For 14 crystals of space group Pmm2 we calculated the mean nearest-neighbour distance, band gap, formation energy and density with LAK, using VASP 6.6.1. The results are collected in the table below.

| crystal | mean nearest-neighbour distance (Å) | band gap (eV) | formation energy (eV/atom) | density (g/cm³) |
|---|---|---|---|---|
| KScZr2O6 | 2.09 | 4.11 | -3.378 | 4.119 |
| KScTi2O6 | 1.97 | 3.45 | -3.295 | 3.598 |
| TiSnPb2O6 | 2.07 | 2.90 | -2.173 | 8.236 |
| Sr2TiSnO6 | 2.13 | 2.59 | -3.018 | 5.593 |
| MgZnTeSe | 2.60 | 2.06 | -0.942 | 4.295 |
| ZnCdSeS | 2.47 | 1.70 | -0.925 | 4.786 |
| Ca3SbAs | 3.02 | 1.15 | -1.001 | 2.834 |
| GaIn3As2P2 | 2.54 | 0.80 | -0.455 | 4.859 |
| MgHgTeSe | 2.71 | 0.80 | -0.597 | 5.522 |
| TaNb2VN4 | 2.19 | 0.00 | -1.247 | 9.289 |
| VWN2 | 2.13 | 0.00 | -0.746 | 11.375 |
| TaVN2 | 2.16 | 0.00 | -1.210 | 10.785 |
| TaWC2 | 2.23 | 0.00 | -0.145 | 14.426 |
| TiWC2 | 2.19 | 0.00 | -0.071 | 9.770 |

A similar density does not imply a similar band gap: Sr2TiSnO6 and MgHgTeSe, at 5.593 g/cm³ and 5.522 g/cm³, have band gaps of 2.59 eV and 0.80 eV respectively. Crystals with a higher density generally have a smaller band gap. The comparison of TiSnPb2O6 with Ca3SbAs runs counter to this trend. Although TiSnPb2O6 has the higher density of the two (8.236 g/cm³ against 2.834 g/cm³), its band gap is larger (2.90 eV against 1.15 eV). Crystals that contain oxygen, of which there are 4, show a mean band gap of 3.26 eV, against 0.65 eV for the rest of the table.